# Results for point defects in crystals that contain tin: maximum atomic spin moment and gap between filled and empty levels

This section reports calculated values of the maximum atomic spin moment and gap between filled and empty levels for 7 point defects in crystals that contain tin. All calculations were carried out in GPAW at the r2SCAN+D3(BJ) level.

| crystal | crystal structure | defect | max. spin moment of an atom (μB) | gap between filled and empty levels (eV) |
|---|---|---|---|---|
| Sn3Se4S2 | P-3m1 | P-doped, cell of 36 atoms | 0.2 | 0.00 |
| Sn2Se3S | P2/m | P-doped, cell of 24 atoms | 0.2 | 0.03 |
| PtSnS4 | C2/m | As-doped, cell of 36 atoms | 0.2 | 0.16 |
| TiSn2Se2S4 | P3m1 | Se vacancy (next to 3 Ti), cell of 35 atoms | 0.5 | 0.00 |
| HfSnS4 | P3m1 | P-doped, cell of 24 atoms | 0.2 | 0.00 |
| PtSnSe2S2 | P3m1 | P-doped, cell of 36 atoms | 0.2 | 0.15 |
| CdSn2O3 | C2/m | N-doped, cell of 36 atoms | 0.1 | 0.45 |

In general, the maximum atomic spin moment is smaller where the gap between filled and empty levels is larger.